# Bismuth-doped crystals, distance to the site's neighbours and change in volume per atom

The table lists the distance to the site's neighbours and change in volume per atom of 11 bismuth-doped crystals, calculated with PBEsol in the unnamed plane-wave code.

<table>
<tr><th>crystal</th><th>crystal structure</th><th>defect</th><th>mean distance to neighbours (Å)</th><th>change in volume (%)</th></tr>
<tr><td>Mg3Zn2O5</td><td>R-3m</td><td>Bi-doped, cell of 70 atoms</td><td>2.3163</td><td>3.11</td></tr>
<tr><td>TaNb5N6</td><td>Cm</td><td>Bi-doped, cell of 36 atoms</td><td>2.4033</td><td>2.58</td></tr>
<tr><td>CuBC4N4</td><td>P-43m</td><td>Bi-doped, cell of 40 atoms</td><td>2.4230</td><td>3.97</td></tr>
<tr><td>SiGe</td><td>zinc blende</td><td>Bi-doped, cell of 32 atoms</td><td>2.6544</td><td>1.87</td></tr>
<tr><td>Si11Ge3</td><td>Cm</td><td>Bi-doped, cell of 28 atoms</td><td>2.6731</td><td>2.01</td></tr>
<tr><td>Zn2Ge2As3P</td><td>C2</td><td>Bi-doped, cell of 32 atoms</td><td>2.7259</td><td>2.77</td></tr>
<tr><td>TaAs</td><td>I4_1md</td><td>Bi-doped, cell of 36 atoms</td><td>2.7393</td><td>1.61</td></tr>
<tr><td>CsGeBr3</td><td>R3m</td><td>Bi-doped, cell of 35 atoms</td><td>2.8510</td><td>0.64</td></tr>
<tr><td>TlAgTe</td><td>Pnma</td><td>Bi-doped, cell of 24 atoms</td><td>2.8787</td><td>0.04</td></tr>
<tr><td>Sn3Pb3Se5S</td><td>P3m1</td><td>Bi-doped, cell of 48 atoms</td><td>2.9127</td><td>1.01</td></tr>
<tr><td>InTe</td><td>rock salt</td><td>Bi-doped, cell of 32 atoms</td><td>3.1269</td><td>1.15</td></tr>
</table>

In most cases, a crystal whose change in volume per atom is larger has a smaller distance to the site's neighbours. Bi-doped Zn2Ge2As3P and Bi-doped SiGe run against this tendency. Bi-doped Zn2Ge2As3P has the larger change in volume per atom, 2.77 % against 1.87 %, but its distance to the site's neighbours, 2.7259 Å, is larger than the 2.6544 Å of Bi-doped SiGe. The largest change in volume per atom belongs to Bi-doped CuBC4N4 (3.97 %), the smallest change in volume per atom to Bi-doped TlAgTe (0.04 %).